**Calculated minimum direct gaps for crystals that contain scandium**

What follows is a table of minimum direct gaps for 13 crystals that contain scandium, computed with G0W0@PBE in VASP. The crystal structures themselves had been relaxed beforehand with a different method, LDA. Only the mean atomic mass is not a calculated value here. It is taken from the formula of each crystal.

\begin{tabular}{lrr}
\hline
crystal & minimum direct gap (eV) & mean atomic mass (u) \\
\hline
ScAlO3 (R-3) & 7.281 & 24 \\
ScAl4GaN6 (P3m1) & 4.473 & 26 \\
Sc3AlN4 (Cmmm) & 0.984 & 27 \\
YScAl2N4 (P2/m) & 1.537 & 30 \\
Sc5GaN6 (P-62m) & 1.779 & 32 \\
Sc3GaN4 (Cmmm) & 1.306 & 33 \\
Sc2AlInN4 (P2/m) & 2.715 & 36 \\
Sc3InN4 (Cmmm) & 1.671 & 38 \\
Sc2InN3 (P3m1) & 2.567 & 41 \\
Sc2AlBiO6 (R3) & 4.195 & 42 \\
ScInN2 (P4/mmm) & 1.771 & 47 \\
ScInN2 (R-3m) & 3.575 & 47 \\
ScTaO4 (P-4m2) & 4.283 & 48 \\
\hline
\end{tabular}

Knowing the minimum direct gap of a crystal here tells you little about its mean atomic mass. Look at Sc3AlN4 0.984 eV, Sc3GaN4 1.306 eV, Sc3InN4 1.671 eV, where just one element goes down the periodic table within its group. The minimum direct gap increases throughout.